The electron affinity, ionisation energy, surface energy and band gap of 8 films that contain tellurium were computed with r2SCAN. GPAW was used for all runs, and the table shows the results.

| crystal | crystal structure | film | electron affinity (eV) | ionisation energy (eV) | surface energy (J/m²) | band gap (eV) |
|---|---|---|---|---|---|---|
| Hg2TeSe(11-20) | R3m | 9.1 Å | 4.396 | 5.330 | 0.1 | 0.935 |
| PbTe(001) | rock salt | 9.7 Å | 3.626 | 4.707 | 0.3 | 1.081 |
| GeTe(11-20) | R3m | 8.4 Å | 4.086 | 4.900 | 0.3 | 0.814 |
| Sn3TeSeS(11-20) | P3m1 | 6.4 Å | 3.976 | 4.569 | 0.3 | 0.593 |
| MgZnTe2(11-20) | R3m | 8.8 Å | 3.174 | 5.796 | 0.3 | 2.622 |
| InTlTe2(101) | I4/mcm | 10.9 Å | 3.953 | 5.059 | 0.4 | 1.106 |
| Pb6Te5Se(10-10) | P-3m1 | 11.7 Å | 4.069 | 4.780 | 0.4 | 0.711 |
| ScCuTe2(11-20) | P3m1 | 6.4 Å | 4.314 | 5.034 | 0.5 | 0.720 |

MgZnTe2(11-20) has the highest ionisation energy in the table, 5.796 eV. Sn3TeSeS(11-20) has the lowest, 4.569 eV. Crystals with a higher ionisation energy mostly have a larger band gap as well. An exception to the trend: ScCuTe2(11-20) has a higher ionisation energy than PbTe(001) (5.034 eV against 4.707 eV), but a smaller band gap (0.720 eV against 1.081 eV).